Calculated maximum zone-centre phonon frequency without LO shift and mean nearest-neighbour distance for crystals that contain palladium

For 13 crystals that contain palladium, maximum zone-centre phonon frequency without LO shift and mean nearest-neighbour distance were calculated with HSE06 using the unnamed plane-wave code. The results are given below.

<table>
<tr><th>crystal</th><th>structure</th><th>max. phonon at Γ, no LO shift (cm⁻¹)</th><th>mean nearest-neighbour distance (Å)</th></tr>
<tr><td>Ti4PdPt3Ge4</td><td>P-43m</td><td>298.20</td><td>2.559</td></tr>
<tr><td>Pd3RuSi8</td><td>Pm-3m</td><td>389.27</td><td>2.439</td></tr>
<tr><td>NiCuPdSn</td><td>Pmmm</td><td>224.31</td><td>2.662</td></tr>
<tr><td>PdPt3</td><td>I4/mmm</td><td>206.71</td><td>2.750</td></tr>
<tr><td>TiPd3Si8</td><td>Pm-3m</td><td>383.01</td><td>2.507</td></tr>
<tr><td>Au3Pd</td><td>I4/mmm</td><td>163.74</td><td>2.869</td></tr>
<tr><td>InNiCuPd</td><td>Pmmm</td><td>220.91</td><td>2.662</td></tr>
<tr><td>Pd3PtSi8</td><td>Pm-3m</td><td>384.45</td><td>2.490</td></tr>
<tr><td>CuPdO2</td><td>R-3m</td><td>606.20</td><td>1.949</td></tr>
<tr><td>PdSnCl6</td><td>R-3</td><td>257.42</td><td>2.460</td></tr>
<tr><td>NiPd3Si8</td><td>Pm-3m</td><td>381.33</td><td>2.394</td></tr>
<tr><td>MnPdO2</td><td>R-3m</td><td>588.59</td><td>1.995</td></tr>
<tr><td>TiPd7</td><td>Fm-3m</td><td>235.91</td><td>2.759</td></tr>
</table>

The largest value of maximum zone-centre phonon frequency without LO shift is found for CuPdO2, the smallest for Au3Pd. The two values are 606.20 cm⁻¹ and 163.74 cm⁻¹. Maximum zone-centre phonon frequency without LO shift and mean nearest-neighbour distance tend to move in opposite directions in this table. TiPd3Si8 and PdSnCl6 deviate from this tendency. TiPd3Si8 has the higher maximum zone-centre phonon frequency without LO shift of the two (383.01 cm⁻¹ against 257.42 cm⁻¹), yet its mean nearest-neighbour distance is larger than that of PdSnCl6 (2.507 Å against 2.460 Å).